## Maximum zone-centre phonon frequency without LO shift, volume per atom and minimum optical phonon frequency of crystals of space group P-4m2 that contain copper

Below are maximum zone-centre phonon frequency without LO shift, volume per atom and minimum optical phonon frequency of 9 crystals of space group P-4m2 that contain copper. None of the values is measured. They were computed in UPET with PET-OMat-S.

```
crystal     max. phonon at Γ, no LO shift (cm⁻¹)  volume per atom (Å³)  min. optical phonon at Γ (cm⁻¹)
InCuTe2                                    168.8                31.185                             43.8
NaCdCuTe2                                  223.8                29.104                             31.3
La2CuRuSb4                                 193.2                25.395                             26.8
RbTiCuN2                                   517.2                16.973                             62.7
KCuMoN2                                    464.7                16.615                             45.1
MnTlCuN2                                   530.4                16.197                            −35.7
Al2Co2CuIr                                 394.2                15.576                           −115.9
Al2Co2NiCu                                 397.7                14.346                           −114.1
LiCuPbN2                                   446.9                13.391                            −36.0
```

No crystal here exceeds InCuTe2 in volume per atom, at 31.185 Å³. None falls below LiCuPbN2, at 13.391 Å³. The volume per atom and the minimum optical phonon frequency tend to rise together. Crystals with a larger volume per atom mostly have a higher minimum optical phonon frequency. Not every pair fits. For InCuTe2, the volume per atom is 31.185 Å³, larger than the 16.973 Å³ of RbTiCuN2. Its minimum optical phonon frequency of 43.8 cm⁻¹ is lower than the 62.7 cm⁻¹ of RbTiCuN2. The tendency also breaks for NaCdCuTe2 and KCuMoN2. NaCdCuTe2 leads in volume per atom with 29.104 Å³ to 16.615 Å³. Its minimum optical phonon frequency of 31.3 cm⁻¹ is nonetheless lower than the 45.1 cm⁻¹ found for KCuMoN2. A mean volume per atom of 15.794 Å³ holds for the 4 crystals that contain nitrogen. The remaining ones average 23.121 Å³. In the table below, a negative frequency denotes an imaginary one. A structure with an imaginary frequency is not stable in this form.